Results for films with (110) faces: surface energy and mean nearest-neighbour distance

Calculations with PET-OMat-S+D3(BJ) in UPET 0.3.1 yield the surface energy and mean nearest-neighbour distance for 18 films with (110) faces. These values make up the table.

```
crystal,crystal structure,film,surface energy (J/m²),mean nearest-neighbour distance (Å)
YN(110),rock salt,10.4 Å,2.510,2.275
LiPN2(110),I-42d,9.7 Å,2.393,1.710
BAs(110),zinc blende,20.4 Å,1.906,2.054
VCrO4(110),Cmcm,13.8 Å,1.904,1.770
Hf2InPt2Sb(110),I-42d,4.5 Å,1.860,2.652
HfSiO4(110),I4_1/amd,11.7 Å,1.573,1.720
YSc3InN5(110),I4mm,4.6 Å,1.331,2.180
ZrHfO4(110),I4_1/a,3.6 Å,1.194,1.994
GaP(110),zinc blende,9.7 Å,1.034,2.344
ZnSiAs2(110),I-42d,7.9 Å,0.881,2.364
GaSb(110),zinc blende,13.2 Å,0.664,2.653
InAs(110),zinc blende,8.6 Å,0.650,2.643
CdS(110),zinc blende,6.3 Å,0.583,2.495
InCuSe2(110),I-42d,6.2 Å,0.544,2.422
CdSiBi2(110),I-42d,4.6 Å,0.421,2.679
RbCl(110),CsCl type,16.5 Å,0.292,3.394
RbBr(110),CsCl type,8.6 Å,0.256,3.547
Rb2ICl(110),P4/mmm,11.7 Å,0.222,3.466
```

Crystals with a higher surface energy tend to have a smaller mean nearest-neighbour distance. Compare YN(110) with HfSiO4(110). The surface energy is 2.510 J/m² for YN(110) and 1.573 J/m² for HfSiO4(110). The mean nearest-neighbour distance, however, is 2.275 Å for YN(110) and 1.720 Å for HfSiO4(110), so it is larger for YN(110). A further exception appears when Hf2InPt2Sb(110) is compared with GaP(110). Here Hf2InPt2Sb(110) shows the higher surface energy (1.860 J/m² against 1.034 J/m²). Yet its mean nearest-neighbour distance of 2.652 Å is larger than the 2.344 Å found for GaP(110). At 3.547 Å, the mean nearest-neighbour distance of RbBr(110) is the largest in the table. At the other end stands LiPN2(110), with 1.710 Å.